# Crystals that contain chlorine: calculated band gap and effective electron mass

We calculated the band gap and effective electron mass of 7 crystals that contain chlorine with LDA (VWN) in FLEUR. The results are collected in the table below. The structures used here are not relaxed with the same method. They were relaxed earlier with rev-vdW-DF2. The column with the mean atomic mass was not calculated. It is obtained from the formula of each crystal.

| crystal | band gap (eV) | electron mass (mₑ) | mean atomic mass (u) |
|---|---|---|---|
| LiCl (I4/mmm) | 5.3 | 0.519 | 21.2 |
| HgCl (I4/mmm) | 2.2 | 0.547 | 118.0 |
| LaTeCl (P6_3mc) | 2.1 | 1.353 | 100.7 |
| InCl (I4/mmm) | 1.5 | 0.413 | 75.1 |
| LaAgNCl (R3m) | 1.4 | 0.371 | 74.1 |
| In2ICl (Amm2) | 0.9 | 0.243 | 98.0 |
| InAgBrCl (Amm2) | 0.9 | 0.410 | 84.5 |

In general, the band gap is larger where the effective electron mass is larger, although there are exceptions. The tendency does not hold for LaTeCl and LiCl. For LaTeCl, the effective electron mass is 1.353 mₑ and the band gap is 2.1 eV. For LiCl, they are 0.519 mₑ and 5.3 eV. So LaTeCl has the larger effective electron mass but the smaller band gap.

The effective electron mass is largest for LaTeCl, at 1.353 mₑ, and smallest for In2ICl, at 0.243 mₑ. For the 3 crystals that contain indium, the mean effective electron mass is 0.355 mₑ, compared with 0.698 mₑ for the others.